Computed values: lattice parameter c, elastic constant C44, volume per atom and elastic constant C12 of crystals of the CdI2 type

Below are 8 crystals of the CdI2 type. For each, the lattice parameter c, elastic constant C44, volume per atom and elastic constant C12 were calculated. The calculations used LDA in CP2K 2026.2.

```
crystal   c (Å)  C44 (GPa)  volume per atom (Å³)  C12 (GPa)
Al2Co    5.9918      58.18                12.825     102.88
VSe2     6.0016      19.80                18.488      35.12
SnSe2    5.9014      11.59                24.689      32.64
TiSe2    5.8390      20.36                20.097      30.52
ZrS2     5.6337      14.76                20.912      29.92
VBr2     5.8663       9.02                23.470      24.24
VI2      6.4245       8.26                29.856      19.95
ZrTe2    6.5699      19.72                28.531      18.14
```

The volume per atom is largest for VI2 and smallest for Al2Co. The values are 29.856 Å³ and 12.825 Å³. In most pairs of crystals, the one with the higher elastic constant C12 has the smaller volume per atom. SnSe2 is an exception. Its elastic constant C12 is higher than that of ZrS2, 32.64 GPa against 29.92 GPa. Yet its volume per atom is larger, 24.689 Å³ against 20.912 Å³.